**Crystals that contain hafnium: transverse speed of sound, band gap and bulk modulus**

CP2K calculations with PBEsol give the transverse speed of sound, band gap and bulk modulus of the 20 crystals that contain hafnium listed here.

```
crystal        structure  transverse speed of sound (km/s)  band gap (eV)  bulk modulus (GPa)
HfTiSe4               Pc                             2.073           0.24               63.68
Hf2Nb2PC2N        I4/mmm                             3.864           0.00              240.47
HfW2         cubic Laves                             2.452           0.00              235.68
HfPtSi      half-Heusler                             2.503           1.44              178.43
HfZn2Ga           P4/mmm                             2.701           0.00              116.59
HfZn2Ge           P4/mmm                             2.353           0.00              109.37
HfTaC2            P4/mmm                             4.034           0.00              299.03
HfZn           CsCl type                             2.111           0.00              127.10
HfTiSe2S2             C2                             1.348           1.21               14.25
Ba2HfSe2S2        I4/mmm                             2.332           0.59               57.56
HfWN2                P-6                             3.531           0.00              304.92
HfGeO4              Amm2                             2.015           4.36               25.16
HfN            NiAs type                             3.582           0.00              280.77
LiHf2             I4/mmm                             1.764           0.00               45.88
HfSO               P2_13                             2.752           2.81              153.83
Sr2HfGeO6          Fm-3m                             3.957           4.22              172.46
Hf2P2S             P-3m1                             2.099           0.17               71.65
HfN          zinc blende                             2.821           0.00              204.70
HfRh3B             Pm-3m                             3.048           0.00              243.24
Hf2SN2          P6_3/mmc                             2.867           0.84              181.52
```

Crystals with a higher bulk modulus mostly have a higher transverse speed of sound as well. Counter to this, the transverse speed of sound of HfW2 (2.452 km/s) is lower than that of Sr2HfGeO6 (3.957 km/s), although HfW2 has the higher bulk modulus (235.68 GPa against 172.46 GPa). The 3 crystals that contain selenium have a mean transverse speed of sound of 1.918 km/s, against 2.850 km/s for the rest. Measured band gaps are usually larger than those calculated with PBEsol.